## Calculated formation energy, density and mean nearest-neighbour distance of crystals that contain tungsten

This table gives formation energy, density and mean nearest-neighbour distance for 13 crystals that contain tungsten. None of these values are measured. They come from PBEsol calculations carried out in VASP.

| crystal | structure | formation energy (eV/atom) | density (g/cm³) | mean nearest-neighbour distance (Å) |
|---|---|---|---|---|
| W2Mo5N7 | P-6m2 | -0.4811 | 11.24 | 2.1616 |
| Mn2WSiO7 | Cm | -2.0722 | 5.22 | 1.7762 |
| HfTi2WSi4 | Pm | -0.6446 | 7.96 | 2.4833 |
| Hf2W2PbS6 | P4/mmm | -0.7128 | 8.85 | 2.5089 |
| TaW6 | R-3 | -0.0543 | 19.11 | 2.7282 |
| Ru3W | P6_3/mmc | -0.0629 | 14.56 | 2.6726 |
| TaWSi2Ge2 | C2 | -0.2152 | 10.64 | 2.5653 |
| TiWO4 | Pnc2 | -2.4812 | 7.64 | 1.9438 |
| W3Mo | Ama2 | 0.0897 | 17.08 | 2.5780 |
| HfW2GeO10 | Pmm2 | -2.2438 | 7.37 | 1.8495 |
| WSe3 | C2/m | -0.0737 | 7.77 | 2.4669 |
| HfW3Si6Ge2 | Cm | -0.3457 | 10.10 | 2.6231 |
| W3Mo | Pm-3n | 0.1074 | 16.92 | 2.5878 |

The formation energy and the density tend to go together in this table: a higher formation energy usually comes with a higher density. Compare WSe3 with W2Mo5N7. Although WSe3 has the higher formation energy (-0.0737 eV/atom versus -0.4811 eV/atom), its density of 7.77 g/cm³ is lower than the 11.24 g/cm³ of W2Mo5N7. Likewise, Mn2WSiO7 has a higher formation energy than TiWO4 (-2.0722 eV/atom and -2.4812 eV/atom), but its density is lower than that of TiWO4: 5.22 g/cm³ for Mn2WSiO7 compared with 7.64 g/cm³ for TiWO4. Of the crystals in the table, 3 contain oxygen. Their mean formation energy is -2.2657 eV/atom, while the others average -0.2393 eV/atom. The formation energy ranges from -2.4812 eV/atom for TiWO4 to 0.1074 eV/atom for W3Mo (Pm-3n).